# Net spin moment per atom and mean nearest-neighbour distance of crystals that contain manganese: calculated values

Listed below are 13 crystals that contain manganese with their net spin moment per atom and mean nearest-neighbour distance. These are calculated values, obtained with PBE in GPAW 26.7.0.

| crystal | structure | net moment per atom (μB) | mean nearest-neighbour distance (Å) |
|---|---|---|---|
| MnCdTe2 | Pmmm | 0.000 | 2.971 |
| MnPd2Sb | Heusler | 1.076 | 2.802 |
| MnCd4Te5 | Imm2 | 0.500 | 2.802 |
| MnTe2 | Pa-3 | 1.046 | 2.739 |
| MnSe | NiAs type | 0.000 | 2.675 |
| Nb3Mn3Al2 | R3m | 0.610 | 2.612 |
| Mn2ZnCdSe4 | Pm | 0.000 | 2.517 |
| Mn2PBr | R3m | 2.264 | 2.432 |
| MnNi2Ge2 | Cmcm | 0.739 | 2.398 |
| MnCoP | P-62m | 1.008 | 2.280 |
| Mn3GaC | Pm-3m | 0.815 | 2.067 |
| Mn2ZnO4 | Imma | 0.286 | 1.959 |
| MnSnO4 | Cmmm | 0.500 | 1.948 |

I see no clear relation between the mean nearest-neighbour distance and the net spin moment per atom in this table. For Mn2PBr and MnNi2Ge2, the mean nearest-neighbour distance hardly differs (2.432 Å against 2.398 Å), while the net spin moment per atom differs clearly (2.264 μB against 0.739 μB).